# Results for tellurium-doped crystals: gap between filled and empty levels and substitution energy

For 11 tellurium-doped crystals, the following table gives the gap between filled and empty levels and substitution energy as calculated with rev-vdW-DF2 in VASP.

| crystal | crystal structure | defect | gap between filled and empty levels (eV) | substitution energy (eV) |
|---|---|---|---|---|
| InBr | Cmcm | Te-doped, cell of 24 atoms | 0.00 | 1.892 |
| SbSeI | P2_1/c | Te-doped, cell of 36 atoms | 0.00 | 1.674 |
| Ga3InS4 | P3m1 | Te-doped, cell of 32 atoms | 0.98 | 1.039 |
| InI | Cmcm | Te-doped, cell of 24 atoms | 0.00 | 1.588 |
| WMoSe3S | P3m1 | Te-doped, cell of 24 atoms | 0.68 | 0.749 |
| InSe | P6_3/mmc | Te-doped, cell of 32 atoms | 0.12 | 2.183 |
| HfS2 | CdI2 type | Te-doped, cell of 27 atoms | 0.72 | 1.561 |
| SbSI | Pnma | Te-doped, cell of 24 atoms | 0.04 | 1.748 |
| W3MoSe8 | P-6m2 | Te-doped, cell of 36 atoms | 0.79 | 0.850 |
| W3MoSe4S4 | Pmm2 | Te-doped, cell of 24 atoms | 0.65 | 0.957 |
| SnS2 | CdI2 type | Te-doped, cell of 27 atoms | 0.90 | 0.902 |

On the whole, the substitution energy falls as the gap between filled and empty levels rises, with some exceptions. The tendency does not hold for Te-doped Ga3InS4 and Te-doped WMoSe3S. With 0.98 eV against 0.68 eV, Te-doped Ga3InS4 has the larger gap between filled and empty levels, yet its substitution energy is higher: 1.039 eV against 0.749 eV. The mean gap between filled and empty levels is 0.01 eV among the 3 crystals that contain iodine and 0.60 eV among the others. All defects here carry no charge. Their energies assume exchange of atoms with the pure elements.